# Computed defect formation energy and maximum gap near the Fermi level for point defects in crystals that contain germanium

For 8 point defects in crystals that contain germanium, we calculated the defect formation energy and maximum gap near the Fermi level with PBE, using VASP. The results are collected in the table below.

| crystal | crystal structure | defect | defect formation energy (eV) | max. gap near the Fermi level (eV) |
|---|---|---|---|---|
| Zr2HfGeS8 | P-42m | Zr vacancy, cell of 23 atoms | 7.291 | 0.97 |
| Si6GeC5 | P31m | C-on-Si antisite (site 1 of 3), cell of 36 atoms | 3.821 | 0.82 |
| Zr2SiGeO8 | I-4 | O vacancy (next to 1 Ge), cell of 23 atoms | 3.619 | 2.84 |
| Si2Ge3SnN8 | Pm | N vacancy (site 2 of 8), cell of 27 atoms | 1.667 | 0.76 |
| In6PtGe2O9 | Fm-3m | Ge-on-In antisite, cell of 36 atoms | 1.308 | 1.02 |
| SiGe2 | P3m1 | Si-on-Ge antisite (site 3 of 8), cell of 36 atoms | 0.057 | 0.46 |
| Si4Ge | C2/m | Ge-on-Si antisite (site 1 of 4), cell of 30 atoms | -0.011 | 0.70 |
| Si13Ge3 | Pm | Ge-on-Si antisite (site 12 of 13), cell of 32 atoms | -0.044 | 0.57 |

Crystals with a larger maximum gap near the Fermi level tend to have a higher defect formation energy as well, though not necessarily without exceptions. Compare the O vacancy in Zr2SiGeO8 and the Zr vacancy in Zr2HfGeS8. The O vacancy in Zr2SiGeO8 has the larger maximum gap near the Fermi level, 2.84 eV against 0.97 eV, yet the defect formation energy of the O vacancy in Zr2SiGeO8, at 3.619 eV, is lower than the 7.291 eV of the Zr vacancy in Zr2HfGeS8.

The tendency also fails for the Ge-on-In antisite in In6PtGe2O9 compared with the C-on-Si antisite in Si6GeC5. The maximum gap near the Fermi level of the Ge-on-In antisite in In6PtGe2O9 is larger (1.02 eV against 0.82 eV), and yet its defect formation energy is lower than that of the C-on-Si antisite in Si6GeC5 (1.308 eV against 3.821 eV). The maximum gap near the Fermi level is largest for the O vacancy in Zr2SiGeO8 (2.84 eV) and smallest for the Si-on-Ge antisite in SiGe2 (0.46 eV). We treat the defects as neutral and take their energies with respect to exchanging atoms with the pure elements.